Using the unnamed code with r2SCAN, we computed the work function, density of states near the Fermi level, surface energy and mean nearest-neighbour distance of 18 films with (110) faces that contain ruthenium. The results are listed in the table.

\begin{tabular}{lrrrrrr}
\hline
crystal & crystal structure & film & work function (eV) & DOS within 0.2 eV of the Fermi level (states/eV per atom) & surface energy (J/m²) & mean nearest-neighbour distance (Å) \\
\hline
Ru2Mo(110) & C2/m & 10.5 Å & 4.117 & 0.938 & 3.123 & 2.54 \\
Ru(110) & fcc & 12.0 Å & 4.377 & 1.107 & 2.925 & 2.59 \\
Ti5Ru4W(110) & P4/mmm & 8.6 Å & 4.634 & 0.833 & 2.825 & 2.59 \\
TiRu2Si(110) & Heusler & 14.7 Å & 4.329 & 0.279 & 2.697 & 2.54 \\
TiAlRu2(110) & P4/mmm & 10.7 Å & 4.646 & 0.607 & 2.593 & 2.58 \\
Al2CoRu(110) & Heusler & 6.2 Å & 4.787 & 0.666 & 2.513 & 2.49 \\
TaNbRu2(110) & P4/mmm & 4.3 Å & 4.410 & 0.908 & 2.488 & 2.61 \\
Al5Co4Ru(110) & P4/mmm & 8.1 Å & 4.864 & 0.697 & 2.450 & 2.42 \\
Al2RhRu(110) & P4/mmm & 8.4 Å & 4.715 & 0.485 & 2.378 & 2.55 \\
Al5CoRu4(110) & P4/mmm & 6.3 Å & 4.790 & 0.723 & 2.367 & 2.53 \\
RuOsB4(110) & Pmm2 & 7.3 Å & 5.427 & 0.278 & 2.203 & 1.89 \\
Al2NiRu(110) & P4/mmm & 8.4 Å & 4.844 & 0.470 & 2.132 & 2.48 \\
Al3CuRu2(110) & P4/mmm & 8.6 Å & 4.769 & 0.446 & 2.052 & 2.52 \\
RuO2(110) & Pa-3 & 5.1 Å & 4.895 & 0.560 & 1.954 & 1.88 \\
Al3NiRu(110) & I4mm & 4.3 Å & 4.668 & 0.534 & 1.798 & 2.45 \\
RuSi(110) & CsCl type & 6.1 Å & 4.916 & 0.458 & 1.781 & 2.49 \\
IrRuSiGe(110) & P4mm & 6.2 Å & 4.927 & 0.564 & 1.335 & 2.46 \\
IrRuSi2(110) & P4/mmm & 19.0 Å & 4.839 & 0.399 & 0.537 & 2.48 \\
\hline
\end{tabular}

Crystals with a higher surface energy tended to have a smaller work function. The trend was broken by Al5Co4Ru(110) and Al3NiRu(110): although the surface energy of Al5Co4Ru(110) (2.450 J/m²) was higher than that of Al3NiRu(110) (1.798 J/m²), its work function (4.864 eV) was larger than that of Al3NiRu(110) (4.668 eV). The surface energy ranged from 0.537 J/m² for IrRuSi2(110) to 3.123 J/m² for Ru2Mo(110).